## Calculated density, volume per atom and formation energy for crystals of three elements

For 13 crystals of three elements, the density, volume per atom and formation energy were calculated with PBE using ABINIT. The results are collected in the following table.

```
crystal            density (g/cm³)  volume per atom (Å³)  formation energy (eV/atom)
CuAg2Sn (Heusler)            9.121                18.114                        0.11
AlIn3N4 (P3m1)               6.037                14.696                       −0.18
Al2CuRu3 (P-3m1)             8.701                13.382                       −0.27
TaMo2B6 (R-3m)               8.999                 8.974                       −0.42
InB2N3 (Cm)                  4.468                11.054                       −0.59
Ta2RuN3 (P-62m)             12.502                11.179                       −0.73
TaInS2 (P6_3/mmc)            6.919                21.592                       −0.88
ZrMoN2 (P4/mmm)              7.996                11.171                       −0.89
Ca3SbAs (Pmm2)               2.883                36.512                       −0.92
TiC2O6 (C222)                2.680                11.556                       −1.49
LiGaO2 (P4/mmm)              5.223                 8.637                       −1.78
Mg3ZnO4 (Cm)                 3.435                12.223                       −2.31
TiSi2O6 (C2)                 2.405                15.348                       −2.84
```

Of all crystals listed, CuAg2Sn shows the highest formation energy (0.11 eV/atom). At the other end of the range stands TiSi2O6, with −2.84 eV/atom. The formation energy and the density show a broad tendency to go together. Crystals with a higher formation energy mostly also have a higher density. The trend does not hold for all pairs. The formation energy of AlIn3N4 is higher than that of Ta2RuN3 (−0.18 eV/atom against −0.73 eV/atom), but its density is lower (6.037 g/cm³ against 12.502 g/cm³). Another case of this kind concerns InB2N3 and ZrMoN2. The formation energy of InB2N3, at −0.59 eV/atom, is higher than the −0.89 eV/atom found for ZrMoN2. Nevertheless, its density is lower, with 4.468 g/cm³ compared with 7.996 g/cm³. A comparison of group means shows that the 4 crystals that contain oxygen average −2.10 eV/atom in formation energy, and the others −0.53 eV/atom.